Maximum atomic spin moments in a set of crystals that contain vanadium

This table reports calculated maximum atomic spin moments for 10 crystals that contain vanadium. The calculations were made with r2SCAN in VASP. I took the structures from an earlier relaxation with PBE+U. The column of mean atomic masses is derived from the formulas alone.

\begin{tabular}{lrr}
\hline
crystal & max. spin moment of an atom (μB) & mean atomic mass (u) \\
\hline
Ba2SrV6O18 (C222) & 0.00 & 35.4 \\
Nb3VPt4O13 (R3m) & 0.42 & 62.8 \\
CsVGaO4 (Imm2) & 0.87 & 45.4 \\
LiVPdF6 (P-31c) & 1.73 & 30.9 \\
V6ReO12 (R-3) & 1.74 & 36.0 \\
V4AlInO8 (C2/m) & 2.26 & 33.8 \\
NaVAsO4 (R-3) & 2.49 & 30.4 \\
VCoTeO6 (P4\_2nm) & 2.66 & 37.1 \\
VCo2O3F3 (Pmn2\_1) & 2.69 & 30.4 \\
Mg2V2CrO8 (Cmce) & 3.42 & 25.4 \\
\hline
\end{tabular}

The maximum atomic spin moment is largest for Mg2V2CrO8 and smallest for Ba2SrV6O18, with values of 3.42 μB and 0.00 μB. Crystals with a higher mean atomic mass mostly have a smaller maximum atomic spin moment.

VCoTeO6 does not fit this tendency: its mean atomic mass is higher than that of LiVPdF6 (37.1 u against 30.9 u), yet its maximum atomic spin moment is larger (2.66 μB against 1.73 μB). Ba2SrV6O18 and V6ReO12 have nearly the same mean atomic mass (35.4 u and 36.0 u), yet their maximum atomic spin moments differ clearly: 0.00 μB against 1.74 μB.